The minimum direct gap and mean nearest-neighbour distance of sheets that contain tellurium, calculated

The table gives minimum direct gap and mean nearest-neighbour distance for 6 sheets that contain tellurium, calculated with LDA in VASP 6.6.1.

\begin{tabular}{lrrr}
\hline
crystal & form & minimum direct gap (eV) & mean nearest-neighbour distance (Å) \\
\hline
Bi2Te2S & 2 layers & 0.56 & 2.9831 \\
In3TeSeS & single layer & 1.53 & 2.5938 \\
PbSb2Te2Se2 & single layer & 0.22 & 2.9185 \\
ZnPbTe2 & single layer & 1.48 & 2.7106 \\
AsTeCl & single layer & 2.08 & 2.6943 \\
YTeCl & single layer & 1.97 & 2.8347 \\
\hline
\end{tabular}

The mean nearest-neighbour distance ranges from 2.5938 Å for In3TeSeS to 2.9831 Å for Bi2Te2S. Broadly, as the mean nearest-neighbour distance rises here, the minimum direct gap falls. One exception: Bi2Te2S has a larger mean nearest-neighbour distance than PbSb2Te2Se2, 2.9831 Å against 2.9185 Å, but a larger minimum direct gap, 0.56 eV against 0.22 eV.